Table of distance to the site's neighbours and change in volume per atom for point defects in crystals that contain germanium

Here we collect 11 point defects in crystals that contain germanium and list their distance to the site's neighbours and change in volume per atom. All values were calculated with PET-OMat-S, using UPET.

```
crystal      crystal structure                      defect  mean distance to neighbours (Å)  change in volume (%)
Si4Ge                     R-3m   B-doped, cell of 30 atoms                             2.09                 -2.79
Zr5Ge3                P6_3/mcm                       5% Ta                             3.23                 -0.89
Ti3NbSi2Ge2               Pmmm                    12.5% Al                             2.79                 -0.18
Ti2Pt2SiGe               P-4m2  Ir-doped, cell of 24 atoms                             2.54                  0.03
Si3GeSnC3                 P3m1                     16.7% N                             1.98                  0.61
Si5Ge7                    P3m1  Ga-doped, cell of 36 atoms                             2.46                  0.66
Si7Ge                      R3m  Mg-doped, cell of 32 atoms                             2.56                  1.54
SiGe                     P-3m1  Pb-doped, cell of 32 atoms                             2.60                  2.13
Mg6SiGe2                  Immm                      25% Sb                             2.93                  3.62
CaGe2O5                    P-1  In-doped, cell of 32 atoms                             2.15                  4.60
Ge3Sn2                      Cm                    16.7% Sb                             2.89                  6.25
```

Knowing the change in volume per atom of a crystal here tells you little about its distance to the site's neighbours. The mean change in volume per atom is 0.70 % for the 8 crystals that contain silicon and 3.32 % for all the others.